Each row of the table is one of 12 crystals that contain niobium, and the columns give the bulk modulus, elastic constant C33, density of states near the Fermi level and elastic constant C13. These numbers were not measured but calculated, with PBEsol in the unnamed code.

```
crystal,structure,bulk modulus (GPa),C33 (GPa),DOS within 0.2 eV of the Fermi level (states/eV per atom),C13 (GPa)
NbW2CN2,P3m1,375.2,778,0.3,222.2
Ti3NbCN3,P4mm,300.9,683,0.4,116.0
NbVBC,R3m,278.3,448,0.5,185.1
NbAlWC,P-6m2,205.9,340,0.4,153.6
Nb8Ru,I4/mmm,201.1,312,0.9,149.7
Nb2AlC,P6_3/mmc,186.9,311,0.4,125.4
NbAlRhRu,P4mm,228.0,306,0.6,192.4
TaNbGe,P3m1,168.5,262,0.5,149.5
Ti3Nb3SiGe2,P-62m,175.7,254,0.8,128.6
TiNb3,P4/mmm,160.7,211,1.7,131.1
NbAlCu2,P4/mmm,161.0,199,0.6,139.4
TiNbAl2,I4/mmm,138.6,193,0.7,108.8
```

Of all the crystals in the table, TiNb3 has the highest density of states near the Fermi level, at 1.7 states/eV per atom, and NbW2CN2 has the lowest density of states near the Fermi level, at 0.3 states/eV per atom. There is a tendency in the table: where the elastic constant C33 is higher, the density of states near the Fermi level is usually lower. It is a tendency, not a strict law, so some crystals may not follow it.

We can see an exception when we compare Nb8Ru with NbAlCu2. Nb8Ru has the higher elastic constant C33 (312 GPa against 199 GPa), and yet its density of states near the Fermi level of 0.9 states/eV per atom is higher than the 0.6 states/eV per atom of NbAlCu2. A second exception appears when we compare NbVBC with Nb2AlC. The elastic constant C33 of NbVBC is 448 GPa, against 311 GPa for Nb2AlC, yet its density of states near the Fermi level of 0.5 states/eV per atom is higher than the 0.4 states/eV per atom of Nb2AlC. We can split the table into two groups. The 5 crystals that contain carbon have an average density of states near the Fermi level of 0.4 states/eV per atom, and the other crystals average 0.8 states/eV per atom.